We consider 12 hydrogen interstitials. Their maximum shift of a host atom and defect formation energy were computed in UPET at the PET-OMAD-S level and are listed below.

| crystal | crystal structure | defect | max. shift of a host atom (Å) | defect formation energy (eV) |
|---|---|---|---|---|
| TaWMo | I4mm | H interstitial, cell of 28 atoms | 0.06 | 0.062 |
| Si3As4 | P-43m | H interstitial, cell of 29 atoms | 0.45 | 1.148 |
| GaTlAsP | R3m | H interstitial, cell of 29 atoms | 0.22 | 0.612 |
| MoN | P6_3/mmc | H interstitial, cell of 33 atoms | 0.07 | 1.621 |
| Si11C | Pm | H interstitial, cell of 25 atoms | 0.79 | -0.127 |
| SnPb2Se3 | P2/m | H interstitial, cell of 25 atoms | 0.33 | 0.880 |
| Hf2TiC3 | I4/mmm | H interstitial, cell of 31 atoms | 0.13 | 0.261 |
| MoO3 | P2_1/c | H interstitial, cell of 33 atoms | 0.32 | -0.938 |
| LuH2 | fluorite | H interstitial, cell of 25 atoms | 0.04 | 0.220 |
| Pd | hcp | H interstitial, cell of 37 atoms | 0.03 | -0.239 |
| HfTiC2 | R-3m | H interstitial, cell of 29 atoms | 0.10 | 0.233 |
| TiCoNiSi6 | P3m1 | H interstitial, cell of 37 atoms | 0.10 | 0.101 |

In this table, the defect formation energy and the maximum shift of a host atom show no clear relation. Of all entries, the H interstitial in MoN has the highest defect formation energy (1.621 eV). At the other end stands the H interstitial in MoO3, with -0.938 eV.

We treat neutral defects only. The energies assume that atoms are exchanged with the pure elements.